I calculated the density of states near the Fermi level and formation energy for 10 crystals that contain boron with PBE, using CP2K, and put the results in the table below. The mean atomic mass isn't a calculated result. It follows directly from the formula.

```
crystal      structure  mean atomic mass (u)  DOS within 0.2 eV of the Fermi level (states/eV per atom)  formation energy (eV/atom)
InBAs2             R3m                    69                                                        0.1                        0.27
Al3B5C            Amm2                    16                                                        0.2                        0.11
Al3SiB5           Amm2                    18                                                        0.2                        0.16
OsB2              Pmmn                    71                                                        0.2                       −0.21
MgSi2B2           Pnnm                    20                                                        0.2                        0.19
NiPdB           Pmn2_1                    59                                                        0.3                       −0.17
Hf2Pt3Ir3B2       P4mm                   154                                                        0.4                       −0.64
YPd2B2C         I4/mmm                    56                                                        0.5                       −0.53
ScCo3B2         P6/mmm                    41                                                        0.6                       −0.55
YCo3B2          P6/mmm                    48                                                        0.6                       −0.48
```

There is a general tendency for the density of states near the Fermi level to be lower where the formation energy is higher, with some exceptions. YCo3B2 and Hf2Pt3Ir3B2 go against it. The formation energy of YCo3B2 is higher than that of Hf2Pt3Ir3B2 (−0.48 eV/atom and −0.64 eV/atom), but the density of states near the Fermi level of YCo3B2 is higher: 0.6 states/eV per atom compared with 0.4 states/eV per atom.